Minimum direct gaps of crystals that contain indium

This table lists the minimum direct gaps of 18 crystals that contain indium. The values were calculated with r2SCAN+D3(BJ) in the unnamed code. Before these calculations, all structures were relaxed with r2SCAN. Unlike the other values, the mean atomic mass is not a result of the calculations. It is taken from the formula.

| crystal | mean atomic mass (u) | minimum direct gap (eV) |
|---|---|---|
| Sc2GaIn2N5 (C2/m) | 45.9 | 1.996 |
| In3AsP2 (P3m1) | 80.2 | 0.611 |
| NbIn2SbO8 (Cm) | 47.7 | 2.791 |
| AlIn3AsP3 (Cm) | 67.4 | 1.388 |
| Ga3In4AsP6 (Cm) | 66.4 | 1.206 |
| AlIn6As7 (Cm) | 88.6 | 0.373 |
| AlGaIn2Sb4 (Cm) | 101.7 | 0.375 |
| ScInO3 (Cm) | 41.6 | 3.158 |
| Al2GaInO6 (Cm) | 33.5 | 3.215 |
| GaIn5N6 (P31m) | 60.7 | 0.291 |
| YSc2In2N5 (C2/m) | 47.8 | 1.877 |
| Ga2In4As3P3 (Cm) | 76.4 | 0.634 |
| YSc5In2N8 (R3m) | 41.0 | 1.672 |
| Al3InO6 (R-3) | 29.2 | 4.698 |
| InAlN2 (Cm) | 42.5 | 1.619 |
| YAl2InO6 (Cm) | 35.4 | 3.452 |
| Sc2AlIn2N5 (C2/m) | 41.7 | 2.043 |
| ScAl2InO6 (Cm) | 31.0 | 4.022 |

The largest minimum direct gap in the table belongs to Al3InO6 (4.698 eV). The smallest minimum direct gap belongs to GaIn5N6 (0.291 eV). The mean atomic mass and the minimum direct gap seem to move in opposite directions. There may be exceptions to this. Comparing NbIn2SbO8 and YSc5In2N8 shows an exception. The mean atomic mass is higher for NbIn2SbO8 (47.7 u) than for YSc5In2N8 (41.0 u). The minimum direct gap, however, is larger for NbIn2SbO8 (2.791 eV) than for YSc5In2N8 (1.672 eV). The 6 crystals that contain oxygen have a mean minimum direct gap of 3.556 eV. The other crystals have a mean minimum direct gap of 1.174 eV.